Volume per atom, elastic constant C13 and density of crystals of three elements

The table lists the volume per atom, elastic constant C13 and density of 10 crystals of three elements, calculated with CHGNet 0.3.0 in the chgnet package.

\begin{tabular}{lrrrr}
\hline
crystal & structure & volume per atom (Å³) & C13 (GPa) & density (g/cm³) \\
\hline
Bi2SO2 & I4/mmm & 18.172 & 68.33 & 8.8 \\
ZnSnN2 & P3m1 & 14.081 & 67.61 & 6.3 \\
In2MoO6 & P4\_2/mnm & 12.829 & 104.10 & 6.1 \\
ZnGeN2 & P3m1 & 12.013 & 74.34 & 5.7 \\
GaInAs2 & P3m1 & 26.639 & 36.64 & 5.2 \\
SrIn2As2 & P6\_3/mmc & 30.012 & 26.04 & 5.2 \\
ZnSiN2 & P3m1 & 10.793 & 91.51 & 4.7 \\
MgCuO2 & P3m1 & 11.866 & 88.14 & 4.2 \\
TiVO4 & I-4m2 & 11.649 & 119.11 & 3.9 \\
K2SnF6 & P-3m1 & 16.812 & 12.30 & 3.4 \\
\hline
\end{tabular}

The table shows a tendency for the volume per atom to decrease as the elastic constant C13 increases. In2MoO6 and MgCuO2 go against this tendency: In2MoO6 has the higher elastic constant C13 (104.10 GPa against 88.14 GPa), yet its volume per atom is larger (12.829 Å³ against 11.866 Å³). The elastic constant C13 decreases steadily along ZnSiN2 91.51 GPa, ZnGeN2 74.34 GPa, ZnSnN2 67.61 GPa, where only one element moves down its group.